This entry collects 12 films with (100) faces that contain phosphorus. For each one, the electron affinity, ionisation energy and minimum direct gap were calculated with LDA, and the runs were done in GPAW 26.7.0. Structures were relaxed with PBE first, and the properties were then calculated on those fixed structures with a different method.

\begin{tabular}{lrrrrr}
\hline
crystal & crystal structure & film & electron affinity (eV) & ionisation energy (eV) & minimum direct gap (eV) \\
\hline
Ga4In2SbAsP4(100) & – & 8 Å, Sb at the surface & 3.961 & 5.1 & 1.2 \\
Ga2InAsP2(100) & – & 8 Å, As at the surface & 4.060 & 5.3 & 1.3 \\
Ga2SbP(100) & Pmn2\_1 & 8.3 Å & 3.962 & 5.2 & 1.5 \\
AlGa4P5(100) & Imm2 & 7.8 Å & 4.284 & 5.6 & 1.3 \\
Al2GaP3(100) & I-4m2 & 7.8 Å & 4.525 & 5.8 & 1.7 \\
Al2Ga3As3P2(100) & Imm2 & 6.0 Å & 5.045 & 5.4 & 0.7 \\
LiP5(100) & Pna2\_1 & 15.7 Å & 4.050 & 4.7 & 0.8 \\
Al5P4N(100) & Imm2 & 7.5 Å & 4.395 & 5.8 & 1.5 \\
GaInP2(100) & Pmn2\_1 & 6.1 Å & 4.549 & 5.7 & 1.4 \\
Ga4In2AsP4N(100) & – & 8 Å, N at the surface & 4.423 & 5.3 & 0.9 \\
GaIn2AsP2(100) & Imm2 & 8.3 Å & 4.121 & 5.3 & 1.2 \\
Al2GaAs2P(100) & Imm2 & 8.0 Å & 4.262 & 5.5 & 1.5 \\
\hline
\end{tabular}

Looking down the table, you will see that a larger electron affinity mostly comes with a higher ionisation energy, although not in every case. A case that breaks the pattern is Al5P4N(100). Its ionisation energy of 5.8 eV is higher than the 5.4 eV of Al2Ga3As3P2(100), and yet its electron affinity, at 4.395 eV, is smaller than the 5.045 eV of Al2Ga3As3P2(100). The 5 crystals that contain aluminium have a mean electron affinity of 4.502 eV. The others average 4.161 eV.